# Crystals with the hcp structure: mean nearest-neighbour distance and lattice parameter c

The mean nearest-neighbour distance and lattice parameter c given here for 8 crystals with the hcp structure are computed values. They come from LDA calculations carried out with SIESTA.

```
crystal  mean nearest-neighbour distance (Å)  c (Å)
In                                    3.2676   5.35
Mg                                    3.1172   5.08
Ta                                    2.8360   5.05
Nb                                    2.8145   5.16
Ti                                    2.8139   4.55
Ir                                    2.6943   4.39
Rh                                    2.6519   4.31
Ru                                    2.6206   4.23
```

In this table, mean nearest-neighbour distance and lattice parameter c mostly rise together. A few crystals may depart from this. Mg and Nb run against this trend. Mg has the larger mean nearest-neighbour distance (3.1172 Å against 2.8145 Å). Yet its lattice parameter c is smaller, at 5.08 Å against 5.16 Å. Of all crystals listed, In has the largest mean nearest-neighbour distance (3.2676 Å). Ru has the smallest mean nearest-neighbour distance (2.6206 Å).